Computed density of states near the Fermi level and distance to the site's neighbours of selected point defects in crystals that contain yttrium

For each of 7 point defects in crystals that contain yttrium, the table records the density of states near the Fermi level and distance to the site's neighbours as calculated with PBEsol in VASP.

| crystal | crystal structure | defect | DOS within 0.4 eV of the Fermi level (states/eV per atom) | mean distance to neighbours (Å) |
|---|---|---|---|---|
| YNi2B2C | I4/mmm | La-doped, cell of 30 atoms | 0.39 | 2.5937 |
| Y | hcp | La-doped, cell of 36 atoms | 1.64 | 3.5591 |
| Y5Si3 | P6_3/mcm | 16.7% Bi | 0.69 | 3.2578 |
| YAuSn | P6_3mc | 8.33% Cd | 0.26 | 2.9667 |
| YRu3B2 | P6/mmm | 25% Lu | 0.66 | 3.1029 |
| Y2MgGe2 | P4/mbm | 25% Si | 0.32 | 2.4518 |
| YIr2Si2 | P4/nmm | 25% Zn | 0.54 | 2.4977 |

- In this table the largest distance to the site's neighbours belongs to La-doped Y (3.5591 Å) and the smallest to Y2MgGe2 with 25% Si (2.4518 Å).
- There is a general tendency for the density of states near the Fermi level to be higher in crystals with a larger distance to the site's neighbours.
- One exception is YAuSn with 8.33% Cd: its distance to the site's neighbours of 2.9667 Å is larger than the 2.4977 Å of YIr2Si2 with 25% Zn, but its density of states near the Fermi level, 0.26 states/eV per atom, is lower than that of YIr2Si2 with 25% Zn, 0.54 states/eV per atom.